# Crystals that contain nitrogen: calculated density, minimum direct gap and mean nearest-neighbour distance

Using VASP with SOGGA, density, minimum direct gap and mean nearest-neighbour distance were calculated for 7 crystals that contain nitrogen. The table gives the results. The mean atomic mass is not a calculated result. It follows directly from the formula.

| crystal | structure | density (g/cm³) | minimum direct gap (eV) | mean nearest-neighbour distance (Å) | mean atomic mass (u) |
|---|---|---|---|---|---|
| YSc2InN4 | P4/mmm | 5.88 | 0.4 | 2.309 | 43.71 |
| Al3GaIn2N6 | P3m1 | 5.29 | 0.7 | 1.933 | 38.70 |
| VZn2N3 | Cmc2_1 | 5.49 | 1.3 | 1.859 | 37.29 |
| Sc6AsN5 | P31m | 3.73 | 1.7 | 2.122 | 34.56 |
| TaZn2N3 | Cmc2_1 | 7.90 | 2.3 | 1.955 | 58.96 |
| Zn2PN3 | Cmc2_1 | 5.45 | 3.3 | 1.755 | 33.96 |
| MgCN2 | R-3m | 2.48 | 4.5 | 1.471 | 16.08 |

Broadly, where the mean nearest-neighbour distance is larger, the minimum direct gap is smaller. Not every pair fits. Sc6AsN5 has 2.122 Å for the mean nearest-neighbour distance and Al3GaIn2N6 has 1.933 Å, but the minimum direct gap of Sc6AsN5 (1.7 eV) is larger than that of Al3GaIn2N6 (0.7 eV). Between YSc2InN4 (0.4 eV) and MgCN2 (4.5 eV) lies the whole spread of minimum direct gap in this table.